# Calculated lattice parameter a, minimum optical phonon frequency and maximum zone-centre phonon frequency without LO shift for crystals of space group P3m1 that contain boron

Using SIESTA 5.4.2 with PBEsol, we obtained the lattice parameter a, minimum optical phonon frequency and maximum zone-centre phonon frequency without LO shift of 10 crystals of space group P3m1 that contain boron, listed in the table below. Mean atomic masses are taken from the formulas and do not depend on the calculations.

| crystal | mean atomic mass (u) | a (Å) | min. optical phonon at Γ (cm⁻¹) | max. phonon at Γ, no LO shift (cm⁻¹) |
|---|---|---|---|---|
| InBSb2 | 92.3 | 4.0942 | 29.88 | 508.19 |
| TaGe2B | 84.3 | 3.7487 | 110.41 | 558.83 |
| AlBSb2 | 70.3 | 3.9951 | 50.00 | 545.74 |
| GaBSbAs | 69.3 | 3.3378 | 33.08 | 706.12 |
| VGe2B | 51.8 | 3.5927 | 141.07 | 485.18 |
| BaSiBH | 44.3 | 3.7668 | 178.86 | 1955.24 |
| B2SbN | 39.3 | 3.2004 | -128.58 | 962.38 |
| GaBN2 | 27.1 | 2.8829 | 260.95 | 1060.53 |
| B2PN | 16.7 | 2.8863 | 266.05 | 988.77 |
| AlBN2 | 16.5 | 2.8468 | 159.89 | 1150.06 |

The table shows a tendency for the lattice parameter a to rise along with the mean atomic mass. Compare GaBSbAs and BaSiBH: the mean atomic mass is 69.3 u for GaBSbAs and 44.3 u for BaSiBH, while the lattice parameter a is 3.3378 Å and 3.7668 Å. Against the tendency, the lattice parameter a of GaBSbAs is smaller. Among the 4 crystals that contain nitrogen, the lattice parameter a averages 2.9541 Å. Outside this group the average is 3.7559 Å.

A negative value in the phonon table marks an imaginary frequency. The structure with that frequency is not stable in this form.